For 10 crystals that contain oxygen, the band gap, volume per atom and effective hole mass were calculated with VASP 6.6.1 at the rSCAN level. The results are given in the table. The mean atomic mass is not a result of the calculations but follows directly from the chemical formula.

| crystal | structure | band gap (eV) | mean atomic mass (u) | volume per atom (Å³) | hole mass (mₑ) |
|---|---|---|---|---|---|
| Li2MgC2O6 | R-3 | 5.16 | 14.38 | 9.0 | 4.0 |
| CaSnB2O6 | R-3 | 4.73 | 27.64 | 10.9 | 2.5 |
| GeO2 | P4_2/mnm | 2.29 | 34.88 | 9.4 | 1.3 |
| ZrGeO4 | Cmmm | 1.92 | 37.98 | 11.1 | 1.7 |
| RbO | Immm | 2.25 | 50.73 | 22.0 | 2.7 |
| LiBiO3 | R-3 | 1.61 | 52.78 | 12.4 | 3.0 |
| Hf2GeSnO8 | Cmm2 | 3.22 | 56.36 | 11.5 | 1.8 |
| HfTiPb2O6 | P4mm | 2.75 | 73.68 | 13.3 | 0.5 |
| Tl2CO3 | P6_3/mcm | 0.86 | 78.13 | 16.6 | 0.4 |
| Hf2SnPb3O9 | Amm2 | 3.24 | 82.75 | 14.0 | 0.8 |

Among the crystals listed, the effective hole mass is largest for Li2MgC2O6, at 4.0 mₑ, and smallest for Tl2CO3, at 0.4 mₑ. A larger effective hole mass is, in most cases, accompanied by a lower mean atomic mass. LiBiO3 goes against this: its effective hole mass is larger than that of GeO2 (3.0 mₑ against 1.3 mₑ), yet its mean atomic mass is higher (52.78 u against 34.88 u). When the crystals are divided according to whether they contain hafnium, mean effective hole masses of 1.0 mₑ (for the 3 that do) and 2.2 mₑ (for the others) are found.